Table of outward shift of the neighbours and maximum shift of a host atom for point defects in crystals that contain gallium

Using VASP with r2SCAN, the outward shift of the neighbours and maximum shift of a host atom were calculated for 21 point defects in crystals that contain gallium. The table shows the results.

| crystal | crystal structure | defect | mean outward shift of neighbours (Å) | max. shift of a host atom (Å) |
|---|---|---|---|---|
| GaIn4Sb3As2 | Cm | In vacancy (site 4 of 4), cell of 29 atoms | -0.44 | 0.59 |
| AlGaInSb2P | C222_1 | Ga vacancy, cell of 23 atoms | -0.31 | 0.34 |
| Al3Ga2Sb4P | R3m | Al vacancy (next to 4 Sb), cell of 29 atoms | -0.31 | 0.33 |
| AlGa2Sb2P | P3m1 | Al vacancy, cell of 23 atoms | -0.26 | 0.30 |
| AlGa3InSb5 | R3m | Ga vacancy (site 2 of 3), cell of 29 atoms | -0.23 | 0.26 |
| GaInSeS | – | Se vacancy, sheet, cell of 35 atoms | -0.23 | 0.28 |
| AlGa2As3 | Imm2 | As vacancy (next to 1 Al and 3 Ga), cell of 29 atoms | -0.17 | 0.59 |
| GaIn2P3 | P3m1 | P vacancy (next to 1 Ga and 3 In), cell of 23 atoms | -0.16 | 0.31 |
| AlGaIn2Sb4 | P-4m2 | Sb vacancy (next to 2 Ga and 2 In), cell of 31 atoms | -0.14 | 0.69 |
| AlGa2SbAs2 | Imm2 | Ga vacancy (next to 4 As), cell of 29 atoms | -0.13 | 0.14 |
| AlGa2In3P6 | P3m1 | P-on-In antisite (site 2 of 3), cell of 36 atoms | -0.10 | 0.20 |
| ScAl2Ga3N6 | Cm | N vacancy (next to 2 Al and 2 Ga), cell of 35 atoms | -0.02 | 0.18 |
| Ga2InAs3 | Pmm2 | As-on-In antisite, cell of 24 atoms | 0.00 | 0.05 |
| Al2GaIn3As6 | P3m1 | Ga-on-As antisite (site 2 of 6), cell of 36 atoms | 0.00 | 0.17 |
| Al5GaAs6 | Cm | Ga-on-Al antisite (site 2 of 5), cell of 36 atoms | 0.00 | 0.01 |
| LuGa3 | Cu3Au type | Lu-on-Ga antisite, cell of 32 atoms | 0.05 | 0.14 |
| Al3GaSb3As | R3m | Al-on-As antisite, cell of 32 atoms | 0.06 | 0.09 |
| GaIn2SbAs2 | P3m1 | As-on-Ga antisite, cell of 24 atoms | 0.08 | 0.12 |
| Ga2In3As5 | R3m | In-on-As antisite (site 5 of 5), cell of 30 atoms | 0.11 | 0.13 |
| GaAlAs2 | R3m | As-on-Ga antisite (site 2 of 2), cell of 32 atoms | 0.13 | 0.18 |
| Al2GaSb3 | P3m1 | Sb-on-Al antisite (site 4 of 4), cell of 36 atoms | 0.26 | 0.31 |

The Sb-on-Al antisite in Al2GaSb3 has the largest outward shift of the neighbours in the table, 0.26 Å, and the In vacancy in GaIn4Sb3As2 the smallest, -0.44 Å. A larger outward shift of the neighbours mostly goes with a smaller maximum shift of a host atom in this table. The tendency does not hold for the Sb-on-Al antisite in Al2GaSb3 and the Ga vacancy in AlGa2SbAs2: the Sb-on-Al antisite in Al2GaSb3 has the larger outward shift of the neighbours, 0.26 Å against -0.13 Å, but a larger maximum shift of a host atom, 0.31 Å against 0.14 Å. Compare the As-on-Ga antisite in GaAlAs2 and the As-on-In antisite in Ga2InAs3 as well. The outward shift of the neighbours of the As-on-Ga antisite in GaAlAs2 (0.13 Å) is larger than that of the As-on-In antisite in Ga2InAs3 (0.00 Å), while the maximum shift of a host atom of the As-on-Ga antisite in GaAlAs2 is larger, with 0.18 Å against 0.05 Å. The 5 crystals that contain phosphorus have a mean outward shift of the neighbours of -0.23 Å. For the others, the mean is -0.04 Å.